### Electron affinity and band gap for a set of single layers

PBE0@PBE calculations in GPAW 26.7.0 give the electron affinity and band gap of the 8 single layers listed here. The crystal structures come from an earlier relaxation with PBEsol.

| crystal | electron affinity (eV) | band gap (eV) |
|---|---|---|
| GeSb2Te4 | 3.666 | 1.6 |
| CaHCl | 1.399 | 5.9 |
| PtSnSe2S2 | 4.154 | 2.2 |
| PbSe | 2.631 | 2.4 |
| Bi3SbTe6 | 3.895 | 1.9 |
| SiGeP2 | 3.365 | 3.1 |
| TaSeSI2 | 2.850 | 2.8 |
| LiClO4 | 0.871 | 8.8 |

LiClO4 has the largest band gap, 8.8 eV, and GeSb2Te4 the smallest, 1.6 eV. Band gap and electron affinity tend to move in opposite directions, a larger band gap mostly paired with a smaller electron affinity. Exceptions exist. For PtSnSe2S2, the band gap is 2.2 eV and the electron affinity 4.154 eV, for GeSb2Te4 they are 1.6 eV and 3.666 eV, so the band gap of PtSnSe2S2 is larger while its electron affinity is larger.